**Effective electron mass and volume per atom of crystals of space group I-42m that contain oxygen**

Below are the effective electron mass and volume per atom of 15 crystals of space group I-42m that contain oxygen. None of these numbers are measured. They come from r2SCAN calculations done in the unnamed plane-wave code.

```json
[
  {"crystal": "Na3VO4", "electron mass (mₑ)": 2.4, "volume per atom (Å³)": 14.7},
  {"crystal": "BaCaHf2O6", "electron mass (mₑ)": 1.0, "volume per atom (Å³)": 13.7},
  {"crystal": "SrCaSn2O6", "electron mass (mₑ)": 0.3, "volume per atom (Å³)": 12.9},
  {"crystal": "LaYGa2O6", "electron mass (mₑ)": 0.8, "volume per atom (Å³)": 11.3},
  {"crystal": "ZrHf2SnO8", "electron mass (mₑ)": 0.9, "volume per atom (Å³)": 11.3},
  {"crystal": "Zr3HfO8", "electron mass (mₑ)": 0.9, "volume per atom (Å³)": 11.2},
  {"crystal": "LaLuGa2O6", "electron mass (mₑ)": 0.8, "volume per atom (Å³)": 11.2},
  {"crystal": "LaYAl2O6", "electron mass (mₑ)": 0.6, "volume per atom (Å³)": 10.5},
  {"crystal": "LaScAl2O6", "electron mass (mₑ)": 1.3, "volume per atom (Å³)": 10.2},
  {"crystal": "SrZrAl2O6", "electron mass (mₑ)": 1.2, "volume per atom (Å³)": 10.1},
  {"crystal": "SrHfAl2O6", "electron mass (mₑ)": 1.1, "volume per atom (Å³)": 10.1},
  {"crystal": "LuYAl2O6", "electron mass (mₑ)": 0.7, "volume per atom (Å³)": 9.9},
  {"crystal": "SrTiAl2O6", "electron mass (mₑ)": 1.4, "volume per atom (Å³)": 9.9},
  {"crystal": "LuScAl2O6", "electron mass (mₑ)": 1.2, "volume per atom (Å³)": 9.6},
  {"crystal": "Be3CdO4", "electron mass (mₑ)": 0.4, "volume per atom (Å³)": 8.7}
]
```

The effective electron mass is largest for Na3VO4, with 2.4 mₑ, and smallest for SrCaSn2O6, with 0.3 mₑ. Comparing the volume per atom with the effective electron mass across the table, no obvious trend shows up. The series SrTiAl2O6 1.4 mₑ, SrZrAl2O6 1.2 mₑ, SrHfAl2O6 1.1 mₑ changes one element down a group, and the effective electron mass decreases each time.